The table holds calculated density and basal-plane Drude plasma energy. It covers 6 crystals of three elements. The calculations used PBE in VASP.

```
crystal   structure  density (g/cm³)  basal-plane Drude plasma energy (eV)
SrAl2Si2      P-3m1             2.88                                  1.92
LaCo2B2      I4/mmm             6.97                                  3.48
ZrTiC2         R-3m             5.82                                  3.30
FeNiIr2      P4/mmm            15.95                                  6.49
CoPtSe2        R-3m             9.32                                  3.77
FeCo2Ni        P3m1             8.73                                  5.82
```

In most cases a higher density goes with a higher basal-plane Drude plasma energy. This is a tendency, not a law. Compare CoPtSe2 and FeCo2Ni. The density of CoPtSe2 is higher: 9.32 g/cm³ against 8.73 g/cm³. But its basal-plane Drude plasma energy is lower: 3.77 eV against 5.82 eV. FeNiIr2 has the highest density in the table, 15.95 g/cm³. SrAl2Si2 has the lowest density, 2.88 g/cm³.